### Computed work function, surface energy and band gap of films with (010) faces that contain oxygen

The table below lists the work function, surface energy and band gap of 12 films with (010) faces that contain oxygen, calculated with PBEsol in Quantum ESPRESSO.

\begin{tabular}{lrrrrr}
\hline
crystal & crystal structure & film & work function (eV) & surface energy (J/m²) & band gap (eV) \\
\hline
Ag3O4(010) & P2\_1/c & 9.2 Å & 6.133 & 1.060 & 0.000 \\
NbFeO4(010) & Cmmm & 13.4 Å & 6.075 & 0.291 & 0.000 \\
HfSnO4(010) & Cmmm & 3.4 Å & 5.912 & 2.089 & 0.000 \\
RuWO5(010) & Amm2 & 3.9 Å & 5.726 & 0.602 & 0.000 \\
TiWO4(010) & Cmmm & 6.9 Å & 5.202 & 0.855 & 0.000 \\
SiGeAs2O(010) & Cc & 9.5 Å & 5.116 & 0.566 & 0.000 \\
NbRuO4(010) & Cmmm & 9.9 Å & 4.957 & 0.832 & 0.000 \\
IrWO4(010) & Cmmm & 13.4 Å & 4.885 & 1.043 & 0.000 \\
NbWO4(010) & Cmmm & 10.5 Å & 4.641 & 1.342 & 0.000 \\
TiNbO4(010) & Cmmm & 13.5 Å & 4.355 & 0.576 & 0.000 \\
WMoO5(010) & Amm2 & 7.5 Å & 4.218 & 0.885 & 0.000 \\
HfWO4(010) & Cmmm & 6.9 Å & 3.801 & 0.954 & 0.000 \\
\hline
\end{tabular}

The surface energy ranges from 0.291 J/m² for NbFeO4(010) to 2.089 J/m² for HfSnO4(010). In this table, the surface energy and the work function show no clear relation. Ag3O4(010) (surface energy 1.060 J/m², work function 6.133 eV) and IrWO4(010) (surface energy 1.043 J/m², work function 4.885 eV) show that two crystals with nearly equal surface energy can differ clearly in work function.